## Calculated maximum atomic spin moment and formation energy for crystals of space group P6/mmm

Listed below are 7 crystals of space group P6/mmm. Their maximum atomic spin moment and formation energy were calculated in VASP with PBE. Mean atomic mass: from the formula, not from the calculations.

```
crystal,mean atomic mass (u),max. spin moment of an atom (μB),formation energy (eV/atom)
YAl3Ni2,47.87,0.00,-0.664
Ir6MoSi6,109.06,1.20,-0.273
ScMn2Al9,33.14,1.61,-0.197
Lu5Co19B6,68.65,1.62,-0.375
Lu2Mn3Co4C3,65.54,1.77,-0.110
VCo6Ge4Sn2,71.73,1.86,-0.064
YCr3Ga2,64.06,2.50,0.008
```

YCr3Ga2 has the highest formation energy (0.008 eV/atom), and YAl3Ni2 has the lowest formation energy (−0.664 eV/atom). Formation energy and maximum atomic spin moment tend to rise together in this table. Against the trend, Ir6MoSi6 has a higher formation energy than Lu5Co19B6, −0.273 eV/atom against −0.375 eV/atom, while its maximum atomic spin moment of 1.20 μB is smaller than the 1.62 μB of Lu5Co19B6.